Using PBEsol as implemented in SIESTA 5.4.2, the mean nearest-neighbour distance and surface energy were computed for 8 films that contain vanadium. The table summarizes these values.

```
crystal      crystal structure    film  mean nearest-neighbour distance (Å)  surface energy (J/m²)
VNiPt(001)                C2/c   6.4 Å                               2.5020                  2.571
TiVSi4(010)               Amm2   5.2 Å                               2.4790                  2.223
VNi2(001)                 Immm  11.1 Å                               2.4723                  3.473
TiVCN(110)              P4/mmm   8.3 Å                               2.0027                  1.653
VC(001)              rock salt   8.2 Å                               1.9860                  1.615
VBS4(100)                  I-4  10.1 Å                               1.9611                  0.372
VGeO4(010)                Cmmm   6.4 Å                               1.8268                  0.529
BiVO4(110)            I4_1/amd   5.2 Å                               1.8089                  0.534
```

The values of surface energy span the interval between VBS4(100), at 0.372 J/m², and VNi2(001), at 3.473 J/m². As a rule, though not without exceptions, the crystals whose mean nearest-neighbour distance is larger are also those whose surface energy is higher. The comparison of VBS4(100) with BiVO4(110) runs against this pattern. Although VBS4(100) has a larger mean nearest-neighbour distance (1.9611 Å versus 1.8089 Å), its surface energy of 0.372 J/m² is lower than that of BiVO4(110) (0.534 J/m²). The crystals VC(001) and VBS4(100) have nearly the same mean nearest-neighbour distance (1.9860 Å and 1.9611 Å), but clearly different values of surface energy (1.615 J/m² and 0.372 J/m²).